### Density and volume per atom in crystals of space group I-4

This entry lists 14 crystals of space group I-4 together with their density and volume per atom, which I obtained from MACE-MPA-0 calculations in MACE. The mean atomic mass is not a result of the calculations. It follows directly from the formula. These results say nothing about whether each crystal can actually be made, and some exist only on paper.

```json
[
  {"crystal": "Ga2CdTe4", "density (g/cm³)": 5.3, "mean atomic mass (u)": 109, "volume per atom (Å³)": 33.83},
  {"crystal": "CdAu2SiSe4", "density (g/cm³)": 6.7, "mean atomic mass (u)": 106, "volume per atom (Å³)": 26.19},
  {"crystal": "BeAg2PbSe4", "density (g/cm³)": 6.0, "mean atomic mass (u)": 93, "volume per atom (Å³)": 25.72},
  {"crystal": "Ga2CdSe4", "density (g/cm³)": 4.9, "mean atomic mass (u)": 81, "volume per atom (Å³)": 27.28},
  {"crystal": "AlGaSe5", "density (g/cm³)": 4.5, "mean atomic mass (u)": 70, "volume per atom (Å³)": 25.97},
  {"crystal": "BaCaWPbO6", "density (g/cm³)": 7.3, "mean atomic mass (u)": 66, "volume per atom (Å³)": 15.10},
  {"crystal": "Ga4InP5", "density (g/cm³)": 4.1, "mean atomic mass (u)": 55, "volume per atom (Å³)": 22.01},
  {"crystal": "BaSrCaWO6", "density (g/cm³)": 6.1, "mean atomic mass (u)": 54, "volume per atom (Å³)": 14.94},
  {"crystal": "Ga2CdS4", "density (g/cm³)": 3.8, "mean atomic mass (u)": 54, "volume per atom (Å³)": 23.61},
  {"crystal": "Al5As4P", "density (g/cm³)": 3.4, "mean atomic mass (u)": 47, "volume per atom (Å³)": 22.81},
  {"crystal": "BaSrZrTiO6", "density (g/cm³)": 5.5, "mean atomic mass (u)": 46, "volume per atom (Å³)": 13.80},
  {"crystal": "Ca2WTeO8", "density (g/cm³)": 5.2, "mean atomic mass (u)": 43, "volume per atom (Å³)": 13.73},
  {"crystal": "GaPO4", "density (g/cm³)": 2.8, "mean atomic mass (u)": 27, "volume per atom (Å³)": 16.02},
  {"crystal": "NaH2N", "density (g/cm³)": 1.3, "mean atomic mass (u)": 10, "volume per atom (Å³)": 12.77}
]
```

On the whole, the volume per atom is larger where the mean atomic mass is higher. BaCaWPbO6 does not fit this: its mean atomic mass is higher than that of Al5As4P (66 u against 47 u), yet its volume per atom is smaller (15.10 Å³ against 22.81 Å³). The largest volume per atom here belongs to Ga2CdTe4, at 33.83 Å³. At the other end is NaH2N, with 12.77 Å³. Along Ga2CdS4 23.61 Å³, Ga2CdSe4 27.28 Å³, Ga2CdTe4 33.83 Å³, each step down the group raises the volume per atom.